## Crystals that contain iron: calculated band gap on the k-point mesh, formation energy, net spin moment per atom and volume per atom

Using VASP 6.6.1 at the PBE+U level, I obtained the band gap on the k-point mesh, formation energy, net spin moment per atom and volume per atom for 12 crystals that contain iron, as tabulated below. Zero stands for any gap under 0.1 eV.

\begin{tabular}{lrrrr}
\hline
crystal & gap on the k-point mesh (eV) & formation energy (eV/atom) & net moment per atom (μB) & volume per atom (Å³) \\
\hline
ZnFe5O8 (Cm) & 1.1 & -1.70 & 1.00 & 11.1 \\
CaTlFeF6 (P-31c) & 2.8 & -3.02 & 0.56 & 16.1 \\
Rb5VFe2O6 (I-42d) & 1.1 & -1.67 & 0.43 & 21.1 \\
NaFeMo2O8 (C2/c) & 2.6 & -2.04 & 0.42 & 15.6 \\
CsHfFeF7 (Cmcm) & 4.6 & -3.53 & 0.40 & 15.9 \\
Na4InFe3O8 (C2/m) & 2.2 & -1.84 & 0.31 & 11.5 \\
EuFe4P2 (P4\_2/mnm) & 0.0 & -0.46 & 0.23 & 13.3 \\
Nb2CrFeO8 (Imm2) & 1.8 & -2.60 & 0.17 & 11.5 \\
FeCu4As2O10 (P-1) & 0.0 & -1.28 & 0.12 & 12.1 \\
Rb3FeSi2O7 (C2/c) & 2.9 & -2.58 & 0.00 & 18.2 \\
BaLa2Fe2O7 (I4/mmm) & 2.9 & -2.91 & 0.00 & 13.7 \\
YFeNiO4 (P-1) & 2.6 & -2.37 & 0.00 & 12.7 \\
\hline
\end{tabular}

Crystals with a higher formation energy tend to have a smaller band gap on the k-point mesh. An exception is found for NaFeMo2O8 and Nb2CrFeO8: the formation energy of NaFeMo2O8 is higher (-2.04 eV/atom against -2.60 eV/atom), yet its band gap on the k-point mesh is larger (2.6 eV against 1.8 eV).